## Lattice parameter c, product of resistivity and mean free path, electron mean free path at 300 K and basal-plane Drude plasma energy for a set of crystals of the WC type that contain silver

Calculations with PBEsol in the unnamed code were carried out for 6 crystals of the WC type that contain silver. The table gives the resulting lattice parameter c, product of resistivity and mean free path, electron mean free path at 300 K and basal-plane Drude plasma energy.

```
crystal,c (Å),resistivity × mean free path (×10⁻¹⁶ Ω m²),electron mean free path at 300 K (nm),basal-plane Drude plasma energy (eV)
InAg,4.5347,11.3,11,7.518
GaAg,4.3498,10.4,12,7.624
LiAg,4.4103,9.2,16,7.895
AgPt,4.7276,8.6,23,7.602
CuAg,4.3406,7.8,25,8.541
AgPd,4.6215,8.7,31,6.693
```

- Crystals with a larger product of resistivity and mean free path tend to have a shorter electron mean free path at 300 K.
- The tendency does not hold for AgPd and AgPt. Although the product of resistivity and mean free path of AgPd is larger (8.7 ×10⁻¹⁶ Ω m², compared with 8.6 ×10⁻¹⁶ Ω m²), its electron mean free path at 300 K of 31 nm is longer than the 23 nm of AgPt.
- The electron mean free path at 300 K ranges from 11 nm for InAg to 31 nm for AgPd.